For 10 crystals of space group C2, the table lists bulk modulus, mean nearest-neighbour distance and shear modulus. These are calculated values, obtained with PET-MAD-S 1.6 in UPET 0.3.1. Just to be clear, the mean atomic masses are not computed results but are simply derived from the formulae.

```
crystal         bulk modulus (GPa)  mean nearest-neighbour distance (Å)  shear modulus (GPa)  mean atomic mass (u)
Ta3NbP4                     167.92                                 2.53                   99                 94.96
Ta3NbGe2Se2                 168.46                                 2.61                   96                117.37
Si3Ge3P8                     65.05                                 2.28                   37                 39.28
Al3In2As5                    62.83                                 2.49                   34                 68.52
In6SbAsP4                    59.10                                 2.59                   27                 84.12
Zn2Al3InSe8                  41.93                                 2.43                   26                 68.45
In2Cu2SeS3                   66.61                                 2.36                   23                 66.49
Cu3AgHg2Sn2Te8               45.63                                 2.65                   16                122.37
In2Au2SeS3                   23.01                                 2.41                   12                 99.84
In2Ag2SeS3                   50.50                                 2.51                   11                 77.57
```

The bulk modulus is highest for Ta3NbGe2Se2, at 168.46 GPa, and lowest for In2Au2SeS3, at 23.01 GPa. In most cases a higher shear modulus goes with a higher bulk modulus, although there are exceptions. The trend breaks down for Al3In2As5 and In2Cu2SeS3. Although Al3In2As5 has the higher shear modulus of the two (34 GPa and 23 GPa), its bulk modulus is lower than that of In2Cu2SeS3 (62.83 GPa and 66.61 GPa).